We calculated the minimum direct gap and effective electron mass for 8 crystals that contain oxygen and collected the results in the table below. The method was LDA (VWN), and the program was FLEUR. The structures used here came from an earlier relaxation with PBEsol. The column with the mean atomic mass was taken from the formulas, not from the calculations.

\begin{tabular}{lrrrr}
\hline
crystal & structure & minimum direct gap (eV) & electron mass (mₑ) & mean atomic mass (u) \\
\hline
GeSn3O8 & C2/m & 0.820 & 0.181 & 46 \\
Mg2ZrTiO6 & P4/mmm & 1.077 & 0.270 & 28 \\
BaTiO3 & P4mm & 2.138 & 0.593 & 47 \\
MgTiO3 & cubic perovskite & 2.162 & 0.310 & 24 \\
Zr3GeO8 & C2/m & 2.172 & 0.629 & 40 \\
LiInO2 & R-3m & 2.487 & 0.328 & 38 \\
LiScO2 & I4\_1/amd & 3.833 & 0.674 & 21 \\
Sr2ZrSnO6 & I4/m & 4.036 & 0.510 & 48 \\
\hline
\end{tabular}

The largest minimum direct gap in the table belonged to Sr2ZrSnO6, with 4.036 eV, and the smallest to GeSn3O8, with 0.820 eV. The effective electron mass and the minimum direct gap tended to move together. Crystals whose effective electron mass was larger mostly had a minimum direct gap that was larger. The trend did not hold for every pair. BaTiO3 had the larger effective electron mass (0.593 mₑ against 0.328 mₑ), yet its minimum direct gap (2.138 eV) was smaller than that of LiInO2 (2.487 eV).